Calculations with r2SCAN in the unnamed code gave the change in volume per atom and gap between filled and empty levels listed here. The table holds 7 tungsten-doped crystals.

```
crystal  crystal structure                     defect  change in volume (%)  gap between filled and empty levels (eV)
TaAs                I4_1md  W-doped, cell of 36 atoms                  −0.5                                      0.00
BiVO4             I4_1/amd  W-doped, cell of 36 atoms                   2.3                                      0.00
MgSe           zinc blende  W-doped, cell of 54 atoms                   0.0                                      0.00
CdSiP2               I-42d  W-doped, cell of 32 atoms                  −1.2                                      0.41
Si2N2O              Cmc2_1  W-doped, cell of 60 atoms                   1.6                                      1.71
MoO3                P2_1/c  W-doped, cell of 32 atoms                  −0.1                                      1.87
Na2MoO4             spinel  W-doped, cell of 28 atoms                   0.2                                      4.87
```

Sorting by gap between filled and empty levels gives no clear order in change in volume per atom. The two look unrelated in this set.